## Calculated change in volume per atom and distance to the site's neighbours of point defects in crystals that contain silicon

The table below covers 10 point defects in crystals that contain silicon. For each one it gives the change in volume per atom and distance to the site's neighbours as I computed them with PET-MAD-S 1.6 in UPET 0.3.1.

| crystal | crystal structure | defect | change in volume (%) | mean distance to neighbours (Å) |
|---|---|---|---|---|
| SrSi2 | I4_1/amd | Ba-doped, cell of 30 atoms | 1.256 | 3.371 |
| TaSi4C5 | R3m | 5% B | 1.207 | 1.945 |
| Si2Ge3Pb | Imm2 | 6.67% As | 0.316 | 2.591 |
| Ta2Si | I4/mcm | Pb-doped, cell of 24 atoms | 1.594 | 3.072 |
| Si13Ge3 | Cm | 3.85% P | -0.605 | 2.360 |
| Ti2TaNbSi4 | Pmmm | Ge-doped, cell of 32 atoms | 1.140 | 2.913 |
| W2Si3C5 | P3m1 | 20% N | -1.942 | 2.032 |
| MgSi2B2 | Pnnm | 12.5% N | -5.022 | 1.561 |
| Si | Cmcm | As-doped, cell of 36 atoms | 0.164 | 2.438 |
| SiGeSn2 | Pmm2 | 12.5% As | -1.479 | 2.668 |

Ba-doped SrSi2 has the largest distance to the site's neighbours in the table at 3.371 Å, and MgSi2B2 with 12.5% N has the smallest distance to the site's neighbours at 1.561 Å. The change in volume per atom and the distance to the site's neighbours follow each other fairly well: a larger change in volume per atom mostly means a larger distance to the site's neighbours, with some exceptions. I'd point to TaSi4C5 with 5% B and SiGeSn2 with 12.5% As as one exception. The change in volume per atom is 1.207 % for TaSi4C5 with 5% B and -1.479 % for SiGeSn2 with 12.5% As, while the distance to the site's neighbours is 1.945 Å for TaSi4C5 with 5% B and 2.668 Å for SiGeSn2 with 12.5% As, so the distance to the site's neighbours of TaSi4C5 with 5% B is smaller despite its larger change in volume per atom.